Table of elastic constant C33 and Debye temperature for crystals of space group I4mm

This table contains 21 crystals of space group I4mm with their elastic constant C33 and Debye temperature, calculated with MACE-MPA-0 in MACE 0.3.16.

```
crystal      C33 (GPa)  elastic Debye temperature (K)
ZrHfVN3            413                            524
CoPdPt             285                            344
ZrHf3CN3           538                            546
CoNiIrSi6          233                            387
HfNbVN3            466                            509
CoNiPd             261                            426
CoNi2Mo2           259                            362
TaNbMoC3           618                            635
AlCoAg             147                            357
CaRu2AsP           123                            352
YZnPt              152                            174
NiPt3Si4           433                            341
Ba2Ca2BiSbS         64                            204
Hf2TiCN2           534                            591
ZrNbWN3            466                            487
TiAl2RuW           346                            437
ScGaInSb3           86                            211
HfTiMoN3           368                            517
ZrNbPb2O6          115                            259
HfTiNbN3           379                            520
Zr2HfCN2           533                            611
```

A higher Debye temperature mostly goes with a higher elastic constant C33. The tendency does not hold for CoNiPd compared with NiPt3Si4. Although CoNiPd has the higher Debye temperature (426 K, against 341 K for NiPt3Si4), its elastic constant C33 of 261 GPa is lower than the 433 GPa of NiPt3Si4.

Likewise, CoNiIrSi6 (Debye temperature 387 K, elastic constant C33 233 GPa) and CoPdPt (Debye temperature 344 K, elastic constant C33 285 GPa) do not follow the tendency: CoNiIrSi6 has the higher Debye temperature, but its elastic constant C33 is lower. Elastic constant C33: maximum 618 GPa for TaNbMoC3, minimum 64 GPa for Ba2Ca2BiSbS. Mean elastic constant C33: 556 GPa for the 4 crystals that contain carbon, 270 GPa for the rest.